### Calculated density of states near the Fermi level and work function of films that contain tin

All values below come from PBEsol calculations in GPAW 26.7.0 and give the density of states near the Fermi level and work function of 9 films that contain tin. The crystal structures come from an earlier relaxation with PBE.

| crystal | crystal structure | film | DOS within 0.2 eV of the Fermi level (states/eV per atom) | work function (eV) |
|---|---|---|---|---|
| SnTeS(001) | F-43m | 11.3 Å | 0.246 | 5.0 |
| SnGeSiC(11-20) | R3m | 5.7 Å | 0.487 | 4.8 |
| CdSnSb2(11-20) | R3m | 7.1 Å | 0.550 | 4.7 |
| Pt4Si2GeSn(010) | – | 12 Å, Sn at the surface | 0.434 | 4.5 |
| Sn3H(111) | – | 12 Å, H-capped, H at the surface | 0.028 | 4.5 |
| WMoSi2GeSn(100) | – | 8 Å, Sn at the surface | 0.597 | 4.5 |
| CuAuSn2(11-20) | P-6m2 | 10.8 Å | 0.410 | 4.2 |
| Cu2Au2Sn3Pb(010) | – | 11 Å, Pb at the surface | 0.543 | 4.2 |
| Y2AlGe2Sn(100) | C2/m | 20.8 Å | 0.445 | 3.1 |

The density of states near the Fermi level ranges from 0.028 states/eV per atom for Sn3H(111) to 0.597 states/eV per atom for WMoSi2GeSn(100). The density of states near the Fermi level and the work function show no clear relation here.